Listed are 10 crystals of space group I4/mcm that contain lead with their lattice parameter a, formation energy and density, all computed at the PET-OMat-S level in UPET.

| crystal | a (Å) | formation energy (eV/atom) | density (g/cm³) |
|---|---|---|---|
| CsPbCl3 | 7.96 | -1.71 | 4.0 |
| CdPbSe2 | 7.63 | -0.45 | 7.6 |
| HgPbSe2 | 7.60 | -0.24 | 9.0 |
| MgPbSe2 | 7.58 | -0.77 | 6.4 |
| ZnPbSe2 | 7.56 | -0.49 | 7.4 |
| CdPbS2 | 7.33 | -0.43 | 6.9 |
| HgPbS2 | 7.31 | -0.18 | 8.3 |
| BePbS2 | 7.16 | -0.57 | 5.9 |
| PtPb2 | 7.11 | -0.15 | 13.8 |
| CoPb2 | 6.77 | 0.30 | 12.0 |

Lattice parameter a and formation energy tend to run opposite ways: a larger lattice parameter a mostly means a lower formation energy. HgPbSe2 is an exception: its lattice parameter a is larger than that of BePbS2 (7.60 Å against 7.16 Å), yet its formation energy is higher (-0.24 eV/atom against -0.57 eV/atom). The lattice parameter a is largest for CsPbCl3 and smallest for CoPb2, at 7.96 Å and 6.77 Å.